**Calculated mean nearest-neighbour distance and minimum optical phonon frequency for crystals of three elements**

The 8 crystals of three elements in this table are compared by mean nearest-neighbour distance and minimum optical phonon frequency. The calculations used optB88-vdW and were run in CP2K.

| crystal | structure | mean nearest-neighbour distance (Å) | min. optical phonon at Γ (cm⁻¹) |
|---|---|---|---|
| Y2Ge2Te5 | P-3m1 | 3.0255 | −43 |
| SnSeS | P-3m1 | 2.6912 | 28 |
| La2SO2 | P-3m1 | 2.5610 | 102 |
| InBSb2 | R3m | 2.4726 | 38 |
| LuNi2Si2 | I4/mmm | 2.4368 | 69 |
| CdGeP2 | I-42d | 2.4310 | 60 |
| AlAsN2 | P3m1 | 1.9377 | 98 |
| AlCuO2 | R-3m | 1.9054 | 159 |

Sorted by mean nearest-neighbour distance, the crystals fall roughly into the reverse order by minimum optical phonon frequency. A larger mean nearest-neighbour distance usually comes with a lower minimum optical phonon frequency. The tendency does not hold for La2SO2 and CdGeP2. The mean nearest-neighbour distance of La2SO2, 2.5610 Å, is larger than that of CdGeP2, 2.4310 Å, but its minimum optical phonon frequency, 102 cm⁻¹, is higher than the 60 cm⁻¹ of CdGeP2. The mean nearest-neighbour distance ranges from 1.9054 Å for AlCuO2 to 3.0255 Å for Y2Ge2Te5. Negative entries in the phonon table stand for imaginary frequencies, which indicate that the structure is unstable in the given form.